A look at band gaps in crystals that contain aluminium

Using GPAW and HSE06@PBE, we calculated the band gaps for 7 crystals that contain aluminium, and the table shows the results. The atomic positions and cell shapes come from an earlier relaxation with LDA. Unlike the other properties, the mean atomic mass needs no calculation beyond simple arithmetic, since it comes straight from the formula.

| crystal | mean atomic mass (u) | band gap (eV) |
|---|---|---|
| AlGa2In3P6 (Cm) | 58.06 | 2.0 |
| AlGa5AsP5 (Cm) | 50.45 | 1.2 |
| Al2GaInS6 (Cm) | 43.09 | 3.3 |
| Ca2TaAlO6 (P4/mmm) | 38.41 | 3.6 |
| AlGaInAs3 (Pmm2) | 72.72 | 1.4 |
| Al2Ga3P5 (Cm) | 41.80 | 2.2 |
| GaAlAs2 (Pmc2_1) | 61.64 | 1.8 |

The band gap generally moves against the mean atomic mass. Crystals with a higher mean atomic mass mostly show a smaller band gap, even if not all of them do. Compare GaAlAs2 with AlGa5AsP5. GaAlAs2 has a higher mean atomic mass, 61.64 u against 50.45 u, and still its band gap, at 1.8 eV, is larger than that of AlGa5AsP5, at 1.2 eV. Of all the crystals here, Ca2TaAlO6 has the largest band gap (3.6 eV) and AlGa5AsP5 the smallest (1.2 eV). Among the 3 crystals that contain arsenic, the mean band gap is 1.5 eV. The remaining crystals average 2.8 eV.